# Calculated product of resistivity and mean free path, c-axis Drude plasma energy and formation energy for crystals of space group R-3m

This table holds the product of resistivity and mean free path, c-axis Drude plasma energy and formation energy of 17 crystals of space group R-3m, calculated with PBE in VASP.

| crystal | resistivity × mean free path (×10⁻¹⁶ Ω m²) | c-axis Drude plasma energy (eV) | formation energy (eV/atom) |
|---|---|---|---|
| AgSn2 | 7.7 | 8.47 | 0.08 |
| RhRu3 | 4.2 | 7.63 | 0.07 |
| FeCo2Ni | 6.8 | 5.58 | 0.04 |
| FePd | 7.8 | 5.49 | 0.02 |
| NiCu | 6.5 | 5.07 | 0.01 |
| TaNbGe2 | 11.3 | 4.51 | 0.01 |
| Al3Ag | 7.4 | 9.50 | -0.03 |
| PdPt | 4.3 | 6.87 | -0.04 |
| AlAg | 10.4 | 7.15 | -0.05 |
| CoPtSe2 | 12.5 | 3.08 | -0.08 |
| CuPt | 8.2 | 5.38 | -0.16 |
| TiAl2Co | 8.6 | 4.13 | -0.18 |
| TiTaGe2 | 13.4 | 3.87 | -0.21 |
| ZrVSi2 | 11.8 | 3.50 | -0.36 |
| In2Pd3 | 9.4 | 6.60 | -0.36 |
| TaNbB2 | 19.8 | 4.20 | -0.64 |
| HfTiC2 | 25.3 | 3.63 | -0.91 |

HfTiC2 has the largest product of resistivity and mean free path in the table, 25.3 ×10⁻¹⁶ Ω m², and RhRu3 has the smallest product of resistivity and mean free path, 4.2 ×10⁻¹⁶ Ω m². As a rule in this table, a higher formation energy goes together with a smaller product of resistivity and mean free path. One pair that does not fit is AgSn2 (formation energy 0.08 eV/atom, product of resistivity and mean free path 7.7 ×10⁻¹⁶ Ω m²) and PdPt (formation energy -0.04 eV/atom, product of resistivity and mean free path 4.3 ×10⁻¹⁶ Ω m²). The formation energy of AgSn2 is higher, and still its product of resistivity and mean free path is larger. I see the same break in the pattern for TaNbGe2 compared with CuPt. TaNbGe2 has a higher formation energy, 0.01 eV/atom to -0.16 eV/atom, while its product of resistivity and mean free path (11.3 ×10⁻¹⁶ Ω m²) is larger than that of CuPt (8.2 ×10⁻¹⁶ Ω m²).